For 13 films that contain sulfur, the surface energy and mean nearest-neighbour distance were calculated with PET-MAD-S 1.6 using UPET, and the results are gathered in the following table.

| crystal | crystal structure | film | surface energy (J/m²) | mean nearest-neighbour distance (Å) |
|---|---|---|---|---|
| CuS(0001) | P6_3/mmc | 5.4 Å | 0.72 | 2.187 |
| Zn3CdS4(010) | Amm2 | 14.0 Å | 1.43 | 2.271 |
| IrSbS(100) | Pmn2_1 | 7.7 Å | 1.57 | 2.376 |
| Cd2HgSeS2(010) | Cm | 8.3 Å | 0.34 | 2.505 |
| SbAsTe2S(010) | C2/m | 6.1 Å | 0.30 | 2.552 |
| Zn3Te2S(010) | Cm | 18.9 Å | 0.33 | 2.446 |
| ZnAlInS4(11-20) | R3m | 5.9 Å | 0.50 | 2.315 |
| Hg5Se4S(11-20) | R3m | 4.3 Å | 0.18 | 2.559 |
| ReMoTe2S2(110) | Imm2 | 10.2 Å | 0.56 | 2.468 |
| MgZn2CdS4(11-20) | P3m1 | 9.8 Å | 0.48 | 2.338 |
| GaCuS2(110) | I-42d | 5.7 Å | 0.55 | 2.224 |
| SnPb2Se2S(11-20) | P3m1 | 8.6 Å | 0.22 | 2.743 |
| CdZnS2(11-20) | P3m1 | 7.9 Å | 0.38 | 2.335 |

Within this set, IrSbS(100) has the highest surface energy, at 1.57 J/m², whereas Hg5Se4S(11-20) has the lowest surface energy, at 0.18 J/m². In most cases, a crystal whose mean nearest-neighbour distance is larger than that of another has the lower surface energy of the two, though some pairs depart from this pattern. An exception can be seen in IrSbS(100) compared with GaCuS2(110), since IrSbS(100) has a larger mean nearest-neighbour distance (2.376 Å as opposed to 2.224 Å) but a higher surface energy (1.57 J/m² as opposed to 0.55 J/m²).